The table lists the volume per atom and density of 13 crystals of space group Cmmm that contain oxygen, as calculated with PET-OMat-S in UPET 0.3.1. The mean atomic mass listed in the table is obtained from the formula alone.

<table>
<tr><th>crystal</th><th>volume per atom (Å³)</th><th>density (g/cm³)</th><th>mean atomic mass (u)</th></tr>
<tr><td>Mg5ZnO6</td><td>9.7</td><td>4.020</td><td>23.6</td></tr>
<tr><td>TiMnO4</td><td>10.2</td><td>4.521</td><td>27.8</td></tr>
<tr><td>WMo2O9</td><td>15.3</td><td>4.690</td><td>43.3</td></tr>
<tr><td>TiRuO4</td><td>10.8</td><td>5.453</td><td>35.5</td></tr>
<tr><td>MnGeO4</td><td>9.7</td><td>5.455</td><td>31.9</td></tr>
<tr><td>SiGe3O8</td><td>9.3</td><td>5.560</td><td>31.2</td></tr>
<tr><td>NbCoO4</td><td>10.7</td><td>5.604</td><td>36.0</td></tr>
<tr><td>Sb3O7F</td><td>12.4</td><td>6.023</td><td>45.1</td></tr>
<tr><td>GeSnO4</td><td>11.2</td><td>6.328</td><td>42.6</td></tr>
<tr><td>HfTiO4</td><td>11.7</td><td>6.876</td><td>48.4</td></tr>
<tr><td>NbBiO4</td><td>14.7</td><td>6.910</td><td>61.0</td></tr>
<tr><td>TiTaO4</td><td>11.5</td><td>7.072</td><td>48.8</td></tr>
<tr><td>Hf3SnO8</td><td>11.0</td><td>9.834</td><td>65.2</td></tr>
</table>

With 9.834 g/cm³, the density of Hf3SnO8 is the highest in the table. That of Mg5ZnO6, 4.020 g/cm³, is the lowest. In most cases, the mean atomic mass is higher where the density is higher. The tendency is not followed by SiGe3O8 and WMo2O9. Although the density of SiGe3O8 is higher (5.560 g/cm³ against 4.690 g/cm³), its mean atomic mass is lower than that of WMo2O9 (31.2 u against 43.3 u). More room is taken up by each atom in WMo2O9 than in SiGe3O8 (15.3 Å³ against 9.3 Å³). This accounts for the lower density of WMo2O9, even though its atoms are heavier.